### Calculated work function and mean nearest-neighbour distance for films with (100) faces that contain carbon

The following table gives calculated values of work function and mean nearest-neighbour distance for 12 films with (100) faces that contain carbon. All calculations used PBEsol and were run in the unnamed code.

| crystal | crystal structure | film | work function (eV) | mean nearest-neighbour distance (Å) |
|---|---|---|---|---|
| Co2W2SeC(100) | Pmn2_1 | 7.6 Å | 4.8 | 2.0886 |
| Si2GeSnC2(100) | Imm2 | 6.2 Å | 4.7 | 1.9914 |
| GeSn2C(100) | Pmn2_1 | 5.8 Å | 4.4 | 2.2892 |
| MnCoTeC(100) | Pmn2_1 | 7.4 Å | 4.4 | 2.0119 |
| Zr3FeCo2B3C3(100) | – | 10 Å, Fe at the surface | 4.3 | 1.8192 |
| TaNb3V2C6(100) | C2/m | 4.6 Å | 4.3 | 2.0789 |
| Zr4P4C(100) | I4/mmm | 6.9 Å | 4.2 | 2.3963 |
| Mg3RuC4(100) | Immm | 5.1 Å | 4.1 | 1.7855 |
| HfTaNbC3(100) | Imm2 | 9.5 Å | 3.9 | 2.1592 |
| ZrHf4C5(100) | C2/m | 18.9 Å | 3.9 | 2.2351 |
| LuC2(100) | I4/mmm | 8.8 Å | 3.5 | 1.6573 |
| Nb4CN2(100) | I-4m2 | 6.6 Å | 3.4 | 2.1059 |

No clear trend connects the mean nearest-neighbour distance with the work function for these crystals. The mean nearest-neighbour distance hardly separates Co2W2SeC(100) (2.0886 Å) from Nb4CN2(100) (2.1059 Å). The work function does: 4.8 eV against 3.4 eV. The mean work function is 4.5 eV over the 3 crystals that contain cobalt and 4.0 eV over the rest. Reading down the work function column, the largest value is that of Co2W2SeC(100), 4.8 eV, and the smallest value is that of Nb4CN2(100), 3.4 eV.